## On the effective electron mass and band gap of crystals that contain iodine

For 6 crystals that contain iodine, the table gives the effective electron mass and band gap as calculated with PBE in CP2K 2026.2. The crystal structures had been relaxed beforehand with PBE+D3(BJ). Mean atomic masses are given by the formula of each crystal and are not calculated results.

```json
[
  {"crystal": "NbIBrO", "structure": "C2", "mean atomic mass (u)": 79, "electron mass (mₑ)": 0.821, "band gap (eV)": 0.722},
  {"crystal": "NiIBr", "structure": "R3m", "mean atomic mass (u)": 88, "electron mass (mₑ)": 1.878, "band gap (eV)": 0.468},
  {"crystal": "CaZrI2O2", "structure": "P4mm", "mean atomic mass (u)": 70, "electron mass (mₑ)": 0.785, "band gap (eV)": 1.062},
  {"crystal": "BaZrI2O2", "structure": "P4mm", "mean atomic mass (u)": 86, "electron mass (mₑ)": 0.674, "band gap (eV)": 1.060},
  {"crystal": "SrZrI2O2", "structure": "P4mm", "mean atomic mass (u)": 77, "electron mass (mₑ)": 0.716, "band gap (eV)": 1.176},
  {"crystal": "ZrPbI2O2", "structure": "P4mm", "mean atomic mass (u)": 97, "electron mass (mₑ)": 0.843, "band gap (eV)": 1.034}
]
```

A larger effective electron mass is, for the most part, accompanied by a smaller band gap. CaZrI2O2 and BaZrI2O2 go against this tendency: CaZrI2O2 has the larger effective electron mass of the two (0.785 mₑ against 0.674 mₑ), yet its band gap, 1.062 eV, is larger than that of BaZrI2O2, 1.060 eV. With 1.878 mₑ, NiIBr has the largest effective electron mass of all, while the effective electron mass of BaZrI2O2, 0.674 mₑ, is the smallest in the table. Along CaZrI2O2 0.785 mₑ, SrZrI2O2 0.716 mₑ, BaZrI2O2 0.674 mₑ, where a single element moves down its group, the effective electron mass drops at every step.